Using SCAN in GPAW 26.7.0, we calculate the net spin moment per atom and Fermi velocity for each of 8 crystals of the CsCl type. The table shows the values.

| crystal | net moment per atom (μB) | mean Fermi velocity (×10⁵ m/s) |
|---|---|---|
| FeCo | 2.4 | 6.02 |
| ZrV | 1.4 | 4.83 |
| HfV | 1.4 | 4.81 |
| TiAu | 0.5 | 3.88 |
| FePt | 1.8 | 3.77 |
| FePd | 1.8 | 3.49 |
| FeRh | 2.2 | 3.26 |
| CeMg | 0.8 | 1.08 |

No clear tendency connects net spin moment per atom and Fermi velocity in the table. The 4 crystals that contain iron have a mean net spin moment per atom of 2.0 μB, the others one of 1.0 μB.